**Crystals of space group Cm: calculated Debye temperature, bulk modulus and maximum zone-centre phonon frequency without LO shift**

Here I collect 8 crystals of space group Cm and give their Debye temperature, bulk modulus and maximum zone-centre phonon frequency without LO shift, each calculated with r2SCAN using the unnamed plane-wave code.

```
crystal      elastic Debye temperature (K)  bulk modulus (GPa)  max. phonon at Γ, no LO shift (cm⁻¹)
B4SbAsP2                            736.60              140.49                                768.16
HfTi2Pb3O9                          315.96               98.42                                818.30
Al4SbAsP2                           424.45               75.33                                419.64
Ga4SbAsP2                           362.13               72.26                                353.41
CdCu2PbTeS3                         209.80               58.70                                280.04
In4SbAsP2                           254.25               57.12                                306.70
ZnHgSe2                             190.68               56.12                                206.22
HgCdSe2                             158.43               50.77                                180.96
```

I find the highest bulk modulus for B4SbAsP2, 140.49 GPa, and the lowest for HgCdSe2, 50.77 GPa. As a tendency, the bulk modulus and the maximum zone-centre phonon frequency without LO shift rise together in this table. The tendency does not hold for B4SbAsP2 and HfTi2Pb3O9. The bulk modulus of B4SbAsP2 is 140.49 GPa and that of HfTi2Pb3O9 is 98.42 GPa, but the maximum zone-centre phonon frequency without LO shift of B4SbAsP2, 768.16 cm⁻¹, is lower than the 818.30 cm⁻¹ of HfTi2Pb3O9. For B4SbAsP2 140.49 GPa, Al4SbAsP2 75.33 GPa, Ga4SbAsP2 72.26 GPa, In4SbAsP2 57.12 GPa, where one element is replaced by the next heavier member of its group, the bulk modulus goes down every time.